Calculated elastic constant C33, minimum optical phonon frequency and shear modulus for crystals of two elements

UPET was used with PET-OMat-S to calculate elastic constant C33, minimum optical phonon frequency and shear modulus. The calculations cover 13 crystals of two elements. The table below gives the results.

```
crystal  structure  C33 (GPa)  min. optical phonon at Γ (cm⁻¹)  shear modulus (GPa)
CoRu4        P-3m1     515.96                             49.9                  156
Ta2Re3        R-3m     443.62                            131.0                  130
Co2Rh    CdI2 type     374.52                            108.7                  105
NiMo        P4/mmm     275.13                            176.2                   89
CoMo3       P4/mmm     292.55                             92.9                   73
TiAl        P4/mmm     144.73                            266.4                   62
Al3Co     P6_3/mmc     242.06                            115.3                   54
Hf7V         P-6m2     202.83                             30.6                   48
ZnO       wurtzite     198.61                             96.7                   44
TiTa6          R-3     232.71                             60.7                   33
NiHg2       P4/mmm     137.24                             51.3                   30
Ge7Sn5          P3     104.67                             41.9                   29
Al5Co         R-3c     141.03                            -32.0                   22
```

Of all crystals in the table, CoRu4 has the highest elastic constant C33, with 515.96 GPa. Ge7Sn5 has the lowest, with 104.67 GPa. The elastic constant C33 and the shear modulus mostly rise together. Where the elastic constant C33 is higher, the shear modulus is usually higher too. Compare TiTa6 with TiAl. The elastic constant C33 is 232.71 GPa for TiTa6 and 144.73 GPa for TiAl, so it is higher for TiTa6. The shear modulus is 33 GPa for TiTa6 and 62 GPa for TiAl, which is lower for TiTa6. The phonon table lists imaginary frequencies as negative numbers. Where such a value appears, the structure is not stable as given.